Maximum zone-centre phonon frequency without LO shift, density and minimum optical phonon frequency of crystals of space group P-6m2

The following table gives the maximum zone-centre phonon frequency without LO shift, density and minimum optical phonon frequency of 15 crystals of space group P-6m2. The values are results of PET-OMat-S+D3(BJ) calculations carried out in UPET 0.3.1.

| crystal | max. phonon at Γ, no LO shift (cm⁻¹) | density (g/cm³) | min. optical phonon at Γ (cm⁻¹) |
|---|---|---|---|
| Sc5GaN6 | 674 | 4.04 | 124 |
| SrScGeH | 822 | 4.23 | 102 |
| MoSnS4 | 413 | 4.84 | 29 |
| WMoTe4 | 287 | 8.99 | 27 |
| AlSe | 455 | 3.59 | 22 |
| GaTe | 277 | 5.50 | 21 |
| Al2TeSe | 447 | 3.93 | 20 |
| GaInSeS | 316 | 4.85 | 19 |
| GaSe | 300 | 5.04 | 19 |
| InTe | 201 | 5.72 | 19 |
| WMo3S8 | 462 | 5.75 | 18 |
| In2TeSe | 210 | 5.60 | 17 |
| GaTlSeS | 307 | 6.17 | 17 |
| La2Se2S | 322 | 4.58 | -58 |
| B4PN3 | 1633 | 2.24 | -476 |

On the whole, the maximum zone-centre phonon frequency without LO shift is lower where the density is higher. An exception is WMo3S8: its density is higher than that of GaInSeS (5.75 g/cm³ against 4.85 g/cm³), yet its maximum zone-centre phonon frequency without LO shift is higher (462 cm⁻¹ against 316 cm⁻¹).

The highest density belongs to WMoTe4 (8.99 g/cm³) and the lowest to B4PN3 (2.24 g/cm³). A mean density of 6.53 g/cm³ is found for the 3 crystals that contain molybdenum, and of 4.62 g/cm³ for the rest. Any negative phonon frequency in the table is to be read as an imaginary frequency. It indicates that the structure is unstable in this form.